We calculated the ionisation energy, mean nearest-neighbour distance and band gap of 7 films with (001) faces with SCAN as implemented in VASP, and the table that follows reports the values obtained.

| crystal | crystal structure | film | ionisation energy (eV) | mean nearest-neighbour distance (Å) | band gap (eV) |
|---|---|---|---|---|---|
| MgS(001) | rock salt | 10.4 Å | 5.85 | 2.55 | 3.56 |
| MgO(001) | rock salt | 6.4 Å | 5.47 | 2.08 | 4.13 |
| Sn2PbSe3(001) | – | 9 Å, Sn at the surface | 4.32 | 2.94 | 0.37 |
| Mg2PbSe3(001) | – | 9 Å, Mg at the surface | 5.19 | 2.84 | 0.82 |
| SnSe(001) | rock salt | 15.0 Å | 4.02 | 2.84 | 0.20 |
| PbSe(001) | – | 9 Å, Pb at the surface | 4.53 | 2.98 | 0.88 |
| Ge2PbSe3(001) | – | 9 Å, Ge at the surface | 5.36 | 2.83 | 0.72 |

Within the table, PbSe(001) has the largest mean nearest-neighbour distance, at 2.98 Å, while MgO(001) has the smallest, at 2.08 Å. On the whole, the mean nearest-neighbour distance is smaller where the ionisation energy is higher, even if not every pair of crystals follows this pattern. One pair that departs from this trend is PbSe(001) and SnSe(001). Although the ionisation energy of PbSe(001) is higher (4.53 eV compared with 4.02 eV), its mean nearest-neighbour distance of 2.98 Å is larger than the 2.84 Å found for SnSe(001).